The table lists the mean nearest-neighbour distance, formation energy and density of states near the Fermi level of 12 crystals of four elements, which we calculate with r2SCAN in the unnamed plane-wave code. The formula alone gives the mean atomic mass, so this column is not a calculated result.

| crystal | mean nearest-neighbour distance (Å) | mean atomic mass (u) | formation energy (eV/atom) | DOS within 0.2 eV of the Fermi level (states/eV per atom) |
|---|---|---|---|---|
| ZrTi2NbN4 (P4mm) | 2.11 | 41.99 | -1.7000 | 0.40 |
| HfTiNb3Ru5 (Pm) | 2.65 | 101.04 | -0.4925 | 0.63 |
| Hf2CrWN2 (P4mm) | 2.18 | 103.47 | -1.1946 | 0.38 |
| Ca2TaBiO6 (P4/mmm) | 2.21 | 56.61 | -2.3262 | 0.10 |
| VW2CN2 (Amm2) | 2.14 | 76.44 | -0.4961 | 0.35 |
| Al4CoNi2Cu (Pmmm) | 2.47 | 43.47 | -0.5230 | 0.47 |
| Pb4Bi2PN (Amm2) | 2.79 | 161.47 | 0.2789 | 0.47 |
| TaAl2N3O (Immm) | 1.84 | 41.85 | -0.5795 | 0.17 |
| La2TiNiS6 (Fm-3m) | 2.48 | 57.67 | -1.5874 | 0.31 |
| AlNiWMo (F-43m) | 2.64 | 91.37 | -0.0220 | 0.78 |
| TaNbCoRu5 (Immm) | 2.71 | 104.77 | -0.1346 | 1.06 |
| ZrHfTi2N4 (C2/m) | 2.18 | 52.68 | -1.8950 | 0.39 |

Of all entries, Pb4Bi2PN shows the largest mean nearest-neighbour distance (2.79 Å) and TaAl2N3O the smallest mean nearest-neighbour distance (1.84 Å). In most cases, a larger mean nearest-neighbour distance goes with a higher mean atomic mass. Al4CoNi2Cu and VW2CN2 go against this tendency: Al4CoNi2Cu has the larger mean nearest-neighbour distance (2.47 Å against 2.14 Å), yet its mean atomic mass is lower, 43.47 u against 76.44 u. The tendency fails for La2TiNiS6 and Hf2CrWN2 too. Here La2TiNiS6 reaches the larger mean nearest-neighbour distance (2.48 Å against 2.18 Å), and yet the mean atomic mass of La2TiNiS6 is lower than that of Hf2CrWN2, at 57.67 u compared with 103.47 u.